**Calculated band gaps for crystals with the zinc-blende structure**

For 9 crystals with the zinc-blende structure we calculated band gaps with MGGAC, using VASP, and collected the results in the table. All structures used here come from a prior relaxation with r2SCAN. The mean atomic mass is fixed by the chemical formula rather than computed.

```
crystal	mean atomic mass (u)	band gap (eV)
GaP	50.3	2.25
GaAs	72.3	2.05
InP	72.9	1.76
HgTe	164.1	0.44
GaSb	95.7	1.35
GaN	41.9	2.46
InAs	94.9	1.00
BN	12.4	5.44
SiC	20.0	2.11
```

The band gap and the mean atomic mass tend to move in opposite directions: a larger band gap usually comes with a lower mean atomic mass. GaP and SiC go against this. The band gap is 2.25 eV for GaP and 2.11 eV for SiC, while the mean atomic mass is 50.3 u for GaP and 20.0 u for SiC, so GaP has the higher mean atomic mass despite its larger band gap. For the band gap, the two ends of the table are HgTe at 0.44 eV and BN at 5.44 eV.